**Calculated band gap and electron affinity for sheets that contain sulfur**

Each row is one of 6 sheets that contain sulfur. The columns give the band gap and electron affinity. These are calculated values (revTPSS, VASP 6.6.1). Before these calculations, the structures were relaxed with a different method, PBE+D3(BJ).

```
crystal              form  band gap (eV)  electron affinity (eV)
WMoS4        single layer            1.8                    4.03
Bi2Sb2Te3S3      2 layers            0.5                    4.75
SnS2         single layer            1.7                    5.15
Zr2Se3S      single layer            0.5                    5.29
ZrHfS4           2 layers            1.1                    5.33
ZrSnS4           2 layers            0.3                    6.35
```

The band gap spans from 0.3 eV for ZrSnS4 to 1.8 eV for WMoS4. Compare the band gap and electron affinity columns. Mostly, where the band gap is larger, the electron affinity is smaller. The trend is not strict. For ZrHfS4 the band gap is 1.1 eV, for Bi2Sb2Te3S3 it is 0.5 eV. So ZrHfS4 has the larger band gap. But the electron affinity of ZrHfS4 (5.33 eV) is larger than that of Bi2Sb2Te3S3 (4.75 eV). Take the 3 crystals that contain zirconium. On average, their band gap is 0.6 eV. The other crystals average 1.3 eV.